A table of crystals that contain arsenic with their formation energy and mean nearest-neighbour distance

Calculations with r2SCAN+D3(BJ) in VASP 6.6.1 give the formation energy and mean nearest-neighbour distance for the 12 crystals that contain arsenic in the table below. The mean atomic mass is fixed by the composition, so it is given here without any calculation.

| crystal | structure | mean atomic mass (u) | formation energy (eV/atom) | mean nearest-neighbour distance (Å) |
|---|---|---|---|---|
| Y2Bi2AsCl | P3m1 | 118 | -0.8334 | 2.9599 |
| Bi7As | R3m | 192 | 0.0227 | 2.9333 |
| AsTe | P6_3/mmc | 101 | 0.3609 | 2.8529 |
| Mg3AsP | Pmm2 | 36 | -0.7197 | 2.5917 |
| PtAs2 | P-3m1 | 115 | -0.2189 | 2.5192 |
| SiPbAs2 | R3m | 96 | 0.0523 | 2.4418 |
| Al4As3P | P-43m | 45 | -0.6294 | 2.4043 |
| Ga5As2P3 | R3m | 59 | -0.4797 | 2.3706 |
| AsS | C2/c | 53 | -0.2047 | 2.2330 |
| Al2As3P4N3 | P3m1 | 37 | 0.1968 | 2.1079 |
| AlB3As4 | C2/m | 45 | 0.0061 | 2.0810 |
| As2PH5O10 | P-1 | 19 | -1.3450 | 1.2989 |

The mean nearest-neighbour distance is largest for Y2Bi2AsCl, at 2.9599 Å, and smallest for As2PH5O10, at 1.2989 Å. There is a tendency for the mean atomic mass and the mean nearest-neighbour distance to rise together: crystals with a higher mean atomic mass usually have a larger mean nearest-neighbour distance. Ga5As2P3 and Mg3AsP go against the tendency. Although the mean atomic mass of Ga5As2P3 is higher (59 u versus 36 u), its mean nearest-neighbour distance is smaller than that of Mg3AsP (2.3706 Å versus 2.5917 Å).